## A table of volume per atom and effective electron mass for crystals that contain niobium

For 13 crystals that contain niobium, the volume per atom and effective electron mass were calculated with PBEsol in SIESTA, and the results are collected below.

| crystal | volume per atom (Å³) | electron mass (mₑ) |
|---|---|---|
| NbAu3Se4 (P-43m) | 27.7 | 0.2 |
| Sr2ScNbO6 (P4/mmm) | 13.2 | 0.4 |
| Na3TaNb2O9 (Cm) | 12.3 | 0.5 |
| KCaHfNbO6 (F-43m) | 13.1 | 0.5 |
| RbCaHfNbO6 (F-43m) | 13.3 | 0.5 |
| NaCaHfNbO6 (F-43m) | 12.9 | 0.5 |
| BaNbSbO6 (P312) | 15.7 | 0.6 |
| Nb2O5 (Pbam) | 16.9 | 0.7 |
| NbVWO8 (Cm) | 13.3 | 0.8 |
| NbCu3Te2S2 (Cmm2) | 22.9 | 1.0 |
| NbVO5 (Cm) | 12.9 | 1.1 |
| Cs3NbO8 (I-42m) | 18.3 | 1.7 |
| Na3NbO8 (I-42m) | 12.3 | 2.2 |

Sorting the crystals by effective electron mass leaves their volume per atom without any recognisable pattern. The effective electron mass ranges from 0.2 mₑ for NbAu3Se4 up to 2.2 mₑ for Na3NbO8.